For 9 crystals of space group R3 that contain oxygen, the table gives the net spin moment per atom and lattice parameter a as calculated with PBE in SIESTA. The mean atomic mass is not a result of the calculations but follows from the formula.

```
crystal    mean atomic mass (u)  net moment per atom (μB)  a (Å)
TiFe2BiO6                  46.5                     0.016  5.360
Sc2TiBiO6                  44.3                     0.058  5.512
TiAl3O6                    22.5                     0.100  4.930
Ti3VO6                     29.1                     0.108  5.074
Ti2ZnNiO6                  31.6                     0.200  5.097
VIr3O6                     72.4                     0.203  5.256
Ti2CrNiO6                  30.2                     0.410  5.055
LaFeBi2O6                  70.9                     0.500  5.977
Ti2FeNiO6                  30.6                     0.600  5.094
```

No clear relation between net spin moment per atom and mean atomic mass emerges from the table. Although the net spin moment per atom of Ti2ZnNiO6 (0.200 μB) is close to that of VIr3O6 (0.203 μB), their mean atomic mass differs clearly: 31.6 u against 72.4 u. Of the crystals listed, Ti2FeNiO6 has the largest net spin moment per atom, at 0.600 μB, and TiFe2BiO6 the smallest net spin moment per atom, at 0.016 μB.